# Volume per atom, maximum zone-centre phonon frequency without LO shift, minimum optical phonon frequency and density in a set of crystals of space group Pm

Using UPET 0.3.1 at the PET-OMat-S level, I obtained the volume per atom, maximum zone-centre phonon frequency without LO shift, minimum optical phonon frequency and density for 8 crystals of space group Pm, as tabulated below.

\begin{tabular}{lrrrr}
\hline
crystal & volume per atom (Å³) & max. phonon at Γ, no LO shift (cm⁻¹) & min. optical phonon at Γ (cm⁻¹) & density (g/cm³) \\
\hline
Co2Pt2SiSn3 & 17.724 & 278.20 & 46.54 & 10.45 \\
Fe3Co3Ni5Pt & 11.491 & 266.87 & 88.95 & 10.03 \\
Ni2Pd2PtSi3 & 13.981 & 390.39 & 72.49 & 9.05 \\
Zr3HfSi4 & 17.577 & 384.05 & 124.71 & 6.67 \\
AlIn2PN2 & 16.923 & 602.15 & 49.14 & 5.16 \\
Ti3MoSi4 & 14.655 & 445.89 & 166.75 & 4.98 \\
Si5Ge3SnC3 & 15.621 & 761.13 & 41.93 & 4.54 \\
Na2H2NCl & 14.020 & 3251.72 & -2478.20 & 1.92 \\
\hline
\end{tabular}

Within this table, the volume per atom and the density appear to be unrelated. Throughout, density is taken as the mean atomic mass (in u) divided by the volume per atom (in Å³), times 1.6605, which gives g/cm³. Following common practice, I give imaginary phonon frequencies in the table as negative values, and each of them marks the structure as unstable in this form. These calculations do not show whether all of these crystals can be made, and some of them exist only on paper.